**Crystals of four elements: band gap, mean nearest-neighbour distance, effective electron mass and density**

Calculated band gap, mean nearest-neighbour distance, effective electron mass and density are given for 16 crystals of four elements. The calculations used PBE+D3(BJ) and were run in SIESTA.

| crystal | structure | band gap (eV) | mean nearest-neighbour distance (Å) | electron mass (mₑ) | density (g/cm³) |
|---|---|---|---|---|---|
| Na2BeSiO4 | Pc | 4.73 | 1.8086 | 0.464 | 2.856 |
| AlGa2In3N6 | Cm | 0.66 | 2.0092 | 0.095 | 6.096 |
| MgZn3Cd2O6 | C2 | 0.67 | 2.0238 | 0.139 | 5.561 |
| KAgGeF6 | F-43m | 2.13 | 2.0491 | 0.509 | 3.546 |
| CaSnBi2O6 | R-3 | 2.40 | 2.1943 | 0.541 | 7.293 |
| Li2Bi2SO3 | Imm2 | 1.44 | 2.2759 | 0.991 | 5.550 |
| Cs4AgAu3O4 | Fmm2 | 1.47 | 2.3653 | 0.392 | 6.669 |
| Ga4TeSe2S | P3m1 | 0.40 | 2.4851 | 0.104 | 4.875 |
| Cs2CdCl2F2 | I4/mmm | 3.61 | 2.4910 | 0.526 | 3.973 |
| ZnIn4HgS8 | F-43m | 0.95 | 2.5069 | 0.094 | 5.161 |
| Al2Ga2Sb3As | Fmm2 | 0.41 | 2.5570 | 0.120 | 4.762 |
| Cd6Te4SeS | C222 | 0.67 | 2.7041 | 0.066 | 5.599 |
| BaLiTeF | P4/nmm | 2.89 | 2.7193 | 0.500 | 4.997 |
| K4AgAuP2 | C2/m | 1.12 | 2.8614 | 0.300 | 4.067 |
| LuTlPI | R3m | 1.59 | 2.8721 | 0.583 | 7.385 |
| Ba2NaLiP2 | P-62m | 0.78 | 3.0044 | 0.314 | 3.844 |

Of the crystals listed, Li2Bi2SO3 has the largest effective electron mass, at 0.991 mₑ, and Cd6Te4SeS the smallest, at 0.066 mₑ. The band gap and the effective electron mass broadly rise together: a larger band gap usually comes with a larger effective electron mass. Na2BeSiO4 and Li2Bi2SO3 do not follow this tendency. Na2BeSiO4 has the larger band gap (4.73 eV against 1.44 eV), but its effective electron mass (0.464 mₑ) is smaller than that of Li2Bi2SO3 (0.991 mₑ). Splitting the table by whether the crystals contain gallium gives mean effective electron masses of 0.106 mₑ for those 3 crystals and 0.417 mₑ for the others.